PBEsol calculations with VASP 6.6.1 were performed for 10 crystals with the Heusler structure, and the resulting Grüneisen parameter, maximum zone-centre phonon frequency without LO shift, lattice parameter a and density of states near the Fermi level are given in the table.

```
crystal,Grüneisen parameter at 300 K,"max. phonon at Γ, no LO shift (cm⁻¹)",a (Å),DOS within 0.2 eV of the Fermi level (states/eV per atom)
VGaNi2,2.686,225,5.72,0.90
TiAlRu2,1.730,333,6.03,0.88
Al2NiMo,1.939,328,5.98,0.85
ZrAlNi2,1.959,289,6.06,0.80
LuNi2Sn,2.284,173,6.31,0.64
ScGaNi2,2.083,278,5.96,0.60
LiNi2Sn,1.727,411,5.92,0.60
ScAlNi2,1.839,312,5.98,0.58
MgZnCu2,2.271,296,5.99,0.26
LiGa2Pd,2.054,358,6.08,0.22
```

The largest Grüneisen parameter is found for VGaNi2 (2.686), the smallest for LiNi2Sn (1.727). In most cases, the Grüneisen parameter is smaller where the maximum zone-centre phonon frequency without LO shift is higher.

An exception is provided by LiGa2Pd and ScAlNi2: LiGa2Pd has the higher maximum zone-centre phonon frequency without LO shift (358 cm⁻¹ against 312 cm⁻¹), yet its Grüneisen parameter is larger (2.054 against 1.839). A mean Grüneisen parameter of 1.867 is found for the 4 crystals that contain aluminium, and of 2.184 for the others.